Here you find 18 crystals of space group Pm, each with its formation energy and volume per atom. These numbers come from PBEsol calculations run in the unnamed code. Whether all of these crystals can be made is not something these calculations answer. A few of them are known only on paper.

| crystal | formation energy (eV/atom) | volume per atom (Å³) |
|---|---|---|
| TaCo4Ni3Si4 | -0.4858 | 11.233 |
| Ni4Pd3Si | -0.1885 | 12.129 |
| CoNiSiGe | -0.4791 | 12.244 |
| MgZn2CdO4 | -1.6316 | 12.778 |
| Ni3PtGe4 | -0.4030 | 13.914 |
| V2Pd3PtGe2 | -0.3258 | 14.307 |
| HfTiW2Si4 | -0.4242 | 14.813 |
| Pd5Pt3Si4Ge4 | -0.5991 | 15.335 |
| Si4Ge3Sn3PbC5 | 0.5189 | 17.227 |
| Al4Ga4As5N3 | -0.3210 | 17.521 |
| AlBSbAs | 0.2006 | 20.497 |
| Si5SnAs8 | 0.1436 | 23.315 |
| Al4SeS3 | -0.7573 | 23.480 |
| Al3Ga2InAs6 | -0.3437 | 23.600 |
| Ga5Sb2AsP2 | -0.2130 | 23.754 |
| BaSrIClF2 | -3.1414 | 24.363 |
| AlGa2InBiSbAs2 | -0.1331 | 27.686 |
| Sn2Pb6Te3Se5 | -0.4408 | 29.794 |

The formation energy does not follow the volume per atom in any clear way in this set. The highest formation energy in the table belongs to Si4Ge3Sn3PbC5, with 0.5189 eV/atom, and the lowest to BaSrIClF2, with -3.1414 eV/atom.